### Volume per atom, elastic constant C11 and elastic constant C44 for a set of crystals of two elements

For 9 crystals of two elements, the volume per atom, elastic constant C11 and elastic constant C44 were calculated with CHGNet 0.3.0 using the chgnet package, and the results are collected in the following table.

```
crystal             volume per atom (Å³)  C11 (GPa)  C44 (GPa)
Na3Sb (P6_3/mmc)                   30.37      16.41        2.1
CdS (zinc blende)                  26.20      44.43        9.9
TmMg3 (Cu3Au type)                 24.85      45.83       21.0
MgSc (CsCl type)                   22.92      36.93       11.1
ZnS (wurtzite)                     20.28     100.29       17.5
ScGa (CsCl type)                   18.77      68.90        9.5
Au3Pd (Cu3Au type)                 17.38     155.00       21.7
LiAg (CsCl type)                   16.34      34.76       24.6
NbIr3 (Cu3Au type)                 15.23     299.02       55.4
```

A tendency can be seen for the volume per atom to be smaller in crystals whose elastic constant C44 is higher. For TmMg3 and ScGa the tendency does not hold. With 21.0 GPa, the elastic constant C44 of TmMg3 is higher than the 9.5 GPa of ScGa, yet its volume per atom, 24.85 Å³, is larger than 18.77 Å³. Of all the entries, Na3Sb reaches the largest volume per atom and NbIr3 the smallest volume per atom, at 30.37 Å³ and 15.23 Å³ respectively.